**Crystals with the Heusler structure: Young's modulus and lattice parameter a**

The table lists Young's modulus and lattice parameter a for 15 crystals with the Heusler structure. We compute every value with PET-OMat-S, running UPET.

```json
[
  {"crystal": "MnFe2Si", "Young's modulus (GPa)": 330, "a (Å)": 5.5793},
  {"crystal": "Al2CoNi", "Young's modulus (GPa)": 173, "a (Å)": 5.7476},
  {"crystal": "Al2NiCu", "Young's modulus (GPa)": 149, "a (Å)": 5.8507},
  {"crystal": "Ti2FeCo", "Young's modulus (GPa)": 172, "a (Å)": 5.9326},
  {"crystal": "FeCo2Sn", "Young's modulus (GPa)": 124, "a (Å)": 5.9880},
  {"crystal": "MnNi2Sn", "Young's modulus (GPa)": 85, "a (Å)": 6.0429},
  {"crystal": "Mn2ReSn", "Young's modulus (GPa)": 114, "a (Å)": 6.0773},
  {"crystal": "Co2AgSn", "Young's modulus (GPa)": 126, "a (Å)": 6.1428},
  {"crystal": "MgNi2Sb", "Young's modulus (GPa)": 97, "a (Å)": 6.1722},
  {"crystal": "ZnNi2Pb", "Young's modulus (GPa)": 46, "a (Å)": 6.1936},
  {"crystal": "Li2AlAg", "Young's modulus (GPa)": 41, "a (Å)": 6.2740},
  {"crystal": "TiGa2Ag", "Young's modulus (GPa)": 46, "a (Å)": 6.4494},
  {"crystal": "TmInFe2", "Young's modulus (GPa)": 71, "a (Å)": 6.5064},
  {"crystal": "Li2AgSn", "Young's modulus (GPa)": 47, "a (Å)": 6.5250},
  {"crystal": "LiIn2Ir", "Young's modulus (GPa)": 95, "a (Å)": 6.5442}
]
```

Of all these crystals, Li2AlAg shows the lowest Young's modulus at 41 GPa, while MnFe2Si reaches 330 GPa, the highest Young's modulus here. When the lattice parameter a goes up, the Young's modulus mostly goes down.

One exception shows up with LiIn2Ir and ZnNi2Pb: LiIn2Ir has the larger lattice parameter a (6.5442 Å against 6.1936 Å), and still its Young's modulus is higher, 95 GPa against 46 GPa. Li2AgSn and Li2AlAg break the pattern too: Li2AgSn has the larger lattice parameter a (6.5250 Å against 6.2740 Å), yet its Young's modulus is higher, 47 GPa against 41 GPa. If we split the table, the 4 crystals that contain iron average 174 GPa in Young's modulus, while the rest average 93 GPa.